# Calculated values of bulk modulus, Young's modulus and mean nearest-neighbour distance for crystals that contain aluminium

The table below lists the bulk modulus, Young's modulus and mean nearest-neighbour distance of 9 crystals that contain aluminium. I calculated all values with SevenNet-l3i5 in SevenNet.

```
crystal    structure  bulk modulus (GPa)  Young's modulus (GPa)  mean nearest-neighbour distance (Å)
AlGa6Sb7          R3                  27                  42.48                                2.674
Al5Sb3As2      I-4m2                  56                  56.19                                2.596
Al8As3P5          Pm                  79                  96.54                                2.395
AlGaHg2O4      P-3m1                 128                 102.77                                2.086
Mn3AlNi4       Im-3m                 162                 107.44                                2.516
Y3AlN4            Pm                 121                 119.43                                2.107
AlB2SbP2        P3m1                  85                 140.10                                2.116
ScAl3O6           Cm                 166                 209.06                                1.823
AlGaO3           R3c                 211                 277.38                                1.901
```

Crystals with a larger mean nearest-neighbour distance mostly have a lower Young's modulus. The tendency does not hold for AlB2SbP2 and AlGaHg2O4. The mean nearest-neighbour distance of AlB2SbP2 is 2.116 Å and that of AlGaHg2O4 is 2.086 Å, but the Young's modulus of AlB2SbP2, 140.10 GPa, is higher than the 102.77 GPa of AlGaHg2O4. I find the largest mean nearest-neighbour distance for AlGa6Sb7, 2.674 Å, and the smallest for ScAl3O6, 1.823 Å.